The table below lists the mean nearest-neighbour distance, formation energy and density of 14 crystals that contain carbon, as calculated with rVV10 in the unnamed plane-wave code. Of the quantities listed, only the mean atomic mass is obtained from the formula rather than from the calculations.

| crystal | structure | mean nearest-neighbour distance (Å) | mean atomic mass (u) | formation energy (eV/atom) | density (g/cm³) |
|---|---|---|---|---|---|
| H6C8S | P2_1 | 1.208 | 8.95 | -0.088 | 1.45 |
| CO2 | R-3c | 1.172 | 14.67 | -1.438 | 1.75 |
| H6SeC8 | P2_1 | 1.219 | 12.07 | -0.037 | 1.87 |
| P2H2C9S2Cl2 | P-1 | 1.452 | 18.06 | 0.060 | 1.99 |
| H2C7S6 | P-1 | 1.448 | 18.56 | 0.197 | 2.03 |
| H2SeC6S2Cl2 | P-1 | 1.447 | 22.16 | 0.068 | 2.33 |
| H2SeC6S2Br2 | P-1 | 1.475 | 29.00 | 0.120 | 2.94 |
| Se2C | P4_2/mnm | 1.712 | 56.65 | 0.688 | 3.20 |
| Ti2Si4C5 | R-3m | 1.959 | 24.38 | -0.213 | 3.67 |
| Ti2CCl2 | P-3m1 | 2.312 | 35.73 | -1.512 | 3.76 |
| AgCNO | P2_1/m | 1.432 | 37.47 | -0.328 | 4.14 |
| Te2C | rutile | 1.930 | 89.07 | 1.104 | 4.22 |
| SnC | P3m1 | 2.088 | 65.36 | 1.192 | 6.21 |
| HfSiSnC | R3m | 2.237 | 84.32 | 0.264 | 7.84 |

On the whole, the crystals with the higher density are also those with the larger mean nearest-neighbour distance. AgCNO and H2SeC6S2Br2 form an exception: with density values of 4.14 g/cm³ and 2.94 g/cm³, the mean nearest-neighbour distance of AgCNO (1.432 Å) is smaller than that of H2SeC6S2Br2 (1.475 Å). Ti2CCl2 shows the largest mean nearest-neighbour distance in the table (2.312 Å), while the smallest belongs to CO2 (1.172 Å). The density of AgCNO, 4.14 g/cm³, lies close to that of Te2C, 4.22 g/cm³. The mean nearest-neighbour distance, however, is 1.432 Å for AgCNO and 1.930 Å for Te2C.